# Calculated maximum shift of a host atom and defect formation energy for aluminium vacancies

The values below were calculated, not measured. They cover maximum shift of a host atom and defect formation energy for 11 aluminium vacancies and were obtained with r2SCAN in VASP.

| crystal | crystal structure | defect | max. shift of a host atom (Å) | defect formation energy (eV) |
|---|---|---|---|---|
| Al3GaO6 | R3 | Al vacancy (site 1 of 3), cell of 39 atoms | 0.4 | 12.851 |
| MnAl2O4 | spinel | Al vacancy, cell of 27 atoms | 0.4 | 8.250 |
| Al6P5N | P31m | Al vacancy (site 3 of 3), cell of 35 atoms | 1.0 | 5.046 |
| Al6Sb3AsP2 | Pmm2 | Al vacancy (site 1 of 6), cell of 23 atoms | 0.1 | 4.674 |
| Al3In2P5 | R3m | Al vacancy (site 1 of 3), cell of 29 atoms | 2.2 | 4.408 |
| GaAlAs2 | P3m1 | Al vacancy (site 2 of 3), cell of 35 atoms | 0.2 | 4.407 |
| Al7Sb6As | R3m | Al vacancy (site 2 of 7), cell of 41 atoms | 0.3 | 3.534 |
| AlInB2P4 | R3m | Al vacancy, cell of 31 atoms | 0.3 | 3.161 |
| Al2RhIr | P4/mmm | Al vacancy, cell of 31 atoms | 0.1 | 2.248 |
| AlRe2B2 | Cmmm | Al vacancy, cell of 24 atoms | 0.1 | 1.364 |
| Al | P6_3/mmc | Al vacancy (site 1 of 2), cell of 35 atoms | 0.0 | 0.791 |

At the top of the range in maximum shift of a host atom stood the Al vacancy in Al3In2P5 with 2.2 Å, and at the bottom the Al vacancy in Al with 0.0 Å. A tendency showed between defect formation energy and maximum shift of a host atom: the two mostly rose together. Against this tendency, the Al vacancy in Al6Sb3AsP2 had a higher defect formation energy than the Al vacancy in AlInB2P4 (4.674 eV and 3.161 eV) but a smaller maximum shift of a host atom (0.1 Å and 0.3 Å). A mean maximum shift of a host atom of 0.9 Å was found for the 4 crystals that contain phosphorus, and of 0.2 Å for the others. A similar defect formation energy (4.408 eV for the Al vacancy in Al3In2P5, 4.407 eV for the Al vacancy in GaAlAs2) did not mean a similar maximum shift of a host atom, which came out as 2.2 Å and 0.2 Å.

The defects are neutral, and their energies are for atoms exchanged with the pure elements.